### Crystals of space group P6_3/mmc: density and volume per atom

Below are density and volume per atom for 8 crystals of space group P6_3/mmc, as obtained from calculations with HSE06 in the unnamed code. The column for mean atomic mass is computed from the formula alone.

```
crystal	mean atomic mass (u)	density (g/cm³)	volume per atom (Å³)
C	12.0	3.57	5.6
SrTe	107.6	3.86	46.3
MoS2	53.4	4.40	20.1
BN	12.4	2.30	9.0
Si	28.1	2.32	20.1
MgO	20.2	3.04	11.0
BaTe	132.5	4.07	54.1
NaH	12.0	1.22	16.3
```

BaTe has the largest volume per atom, at 54.1 Å³. C has the smallest, at 5.6 Å³. The data show a tendency for mean atomic mass to increase with volume per atom: entries with a larger volume per atom mostly have a higher mean atomic mass. Compared with BN, NaH has a larger volume per atom (16.3 Å³ against 9.0 Å³) but a lower mean atomic mass (12.0 u against 12.4 u), contrary to the tendency.